This section reports calculated effective electron mass and mean nearest-neighbour distance for 9 single layers. All values come from PBEsol calculations carried out in GPAW 26.7.0.

```
crystal         electron mass (mₑ)  mean nearest-neighbour distance (Å)
MnBiSbTe4                      0.7                                 2.93
PbSe                           0.1                                 2.79
BiCl3                          0.7                                 2.72
Sn3Se4S2                       0.3                                 2.63
ScGeBiS4                       0.3                                 2.62
Al2GaIn3Te2Se4                 0.2                                 2.53
Hf2SnS6                        0.4                                 2.51
InF                            0.4                                 2.31
NbSbC2                         0.3                                 2.08
```

In this table the mean nearest-neighbour distance and the effective electron mass vary without any obvious connection to one another. Of the crystals listed, MnBiSbTe4 has the largest mean nearest-neighbour distance, at 2.93 Å, and NbSbC2 the smallest mean nearest-neighbour distance, at 2.08 Å.